Calculated mean nearest-neighbour distance, formation energy, effective hole mass and density for crystals that contain hafnium

Using PBEsol in the unnamed plane-wave code, we computed the mean nearest-neighbour distance, formation energy, effective hole mass and density of 10 crystals that contain hafnium. The table summarizes these results.

| crystal | mean nearest-neighbour distance (Å) | formation energy (eV/atom) | hole mass (mₑ) | density (g/cm³) |
|---|---|---|---|---|
| Hf2NbAlO8 (I-4) | 1.89 | -3.1918 | 2.0 | 8.0 |
| KScHf2O6 (Amm2) | 2.08 | -3.1371 | 1.8 | 6.5 |
| Zr2Hf2SnO10 (R-3m) | 2.19 | -3.0866 | 0.9 | 8.4 |
| ZrHf2Si3O12 (P1) | 1.71 | -3.0268 | 2.5 | 4.3 |
| HfGeO4 (Cmmm) | 1.94 | -2.5590 | 1.7 | 7.9 |
| HfTiPb2O6 (Fm-3m) | 2.14 | -2.4513 | 0.4 | 9.4 |
| Hf3SiGe2Sn2O16 (Pmm2) | 1.92 | -2.4256 | 1.9 | 7.5 |
| HfGe3O8 (Immm) | 1.91 | -2.1140 | 1.6 | 7.1 |
| HfS2 (Pca2_1) | 2.50 | -1.5095 | 0.3 | 7.0 |
| HfRhP (half-Heusler) | 2.55 | -1.0224 | 0.3 | 10.1 |

- At -1.0224 eV/atom, HfRhP shows the highest formation energy of the set. Hf2NbAlO8 shows the lowest, with -3.1918 eV/atom.
- Crystals with a larger effective hole mass tend to have a lower formation energy. The trend is not strict.
- Compare Hf3SiGe2Sn2O16 with Zr2Hf2SnO10. The effective hole mass is larger for Hf3SiGe2Sn2O16 (1.9 mₑ against 0.9 mₑ). The formation energy is higher for Hf3SiGe2Sn2O16 (-2.4256 eV/atom against -3.0866 eV/atom).
- ZrHf2Si3O12 and KScHf2O6 form one more exception. The larger effective hole mass belongs to ZrHf2Si3O12 (2.5 mₑ, compared with 1.8 mₑ for KScHf2O6). The formation energy of ZrHf2Si3O12, at -3.0268 eV/atom, is higher than the -3.1371 eV/atom found for KScHf2O6.

Such calculations leave open whether each of these crystals can be made. Some are so far known only on paper.